The table below lists volume per atom and density of states near the Fermi level for 10 crystals of space group Cmmm. All values were calculated with PBEsol in VASP 6.6.1.

```
crystal	volume per atom (Å³)	DOS within 0.2 eV of the Fermi level (states/eV per atom)
Li3SbTe4	24.71	0.212
RbNb2O5	12.58	0.209
Al4CuPt	16.68	0.330
HfTi3N4	9.87	0.405
Nb2V2CN3	9.73	0.571
Na4Au3	20.05	0.257
Mn2FePd3	13.89	0.921
SrPt3O6	12.28	0.167
Ti2TaMo3	15.75	1.083
MnCu5	11.72	0.441
```

- The density of states near the Fermi level ranges from 0.167 states/eV per atom for SrPt3O6 to 1.083 states/eV per atom for Ti2TaMo3.
- I see no clear relation between density of states near the Fermi level and volume per atom in this table.
- With 0.212 states/eV per atom and 0.209 states/eV per atom, Li3SbTe4 and RbNb2O5 are close in density of states near the Fermi level. In volume per atom they are not, at 24.71 Å³ against 12.58 Å³.